Calculations with PBE+D3(BJ) in Quantum ESPRESSO 7.5 provided the minimum optical phonon frequency and volume per atom of 9 crystals that contain iodine, which are summarized in the table below.

| crystal | min. optical phonon at Γ (cm⁻¹) | volume per atom (Å³) |
|---|---|---|
| Cd2I3Cl (R-3m) | 36 | 33.669 |
| CdI2 (R-3m) | 52 | 35.548 |
| CdI2 (P6_3mc) | 17 | 35.512 |
| AgIO4 (I-42m) | 75 | 16.174 |
| BaI2 (CdI2 type) | 69 | 50.139 |
| PbI2 (CdI2 type) | 62 | 41.516 |
| Sb2Te2ICl (P3m1) | 23 | 32.786 |
| LaIO (P4/nmm) | 65 | 25.744 |
| SbI3 (P-31m) | 36 | 40.392 |

- Comparing the volume per atom with the minimum optical phonon frequency across the table reveals no consistent pattern.
- CdI2 (R-3m) and CdI2 (P6_3mc) have nearly the same volume per atom (35.548 Å³ and 35.512 Å³), but their minimum optical phonon frequency differs clearly: 52 cm⁻¹ against 17 cm⁻¹.
- The largest volume per atom in the table belongs to BaI2, at 50.139 Å³, and the smallest to AgIO4, at 16.174 Å³.